For 7 crystals of space group R3, the table gives the Young's modulus, Poisson's ratio and longitudinal speed of sound that UPET yields at the PET-OMat-S level.

| crystal | Young's modulus (GPa) | Poisson's ratio | longitudinal speed of sound (km/s) |
|---|---|---|---|
| Cr2W3MoN6 | 548 | 0.2393 | 7.29 |
| FeCo3Si3Ge | 265 | 0.2717 | 6.81 |
| Mg2TiGeO6 | 210 | 0.2831 | 7.97 |
| ScNi2RuO6 | 196 | 0.3094 | 7.03 |
| AlFe2BiO6 | 174 | 0.3114 | 6.13 |
| Ti2CoNiO6 | 193 | 0.3123 | 7.42 |
| ScFe2RuO6 | 172 | 0.3467 | 7.15 |

Where the Young's modulus is higher, the Poisson's ratio is usually lower. One exception involves Ti2CoNiO6 and AlFe2BiO6. The Young's modulus of Ti2CoNiO6 is higher (193 GPa against 174 GPa), but its Poisson's ratio is higher (0.3123 against 0.3114). Of all entries, Cr2W3MoN6 has the highest Young's modulus, at 548 GPa, and ScFe2RuO6 has the lowest, at 172 GPa.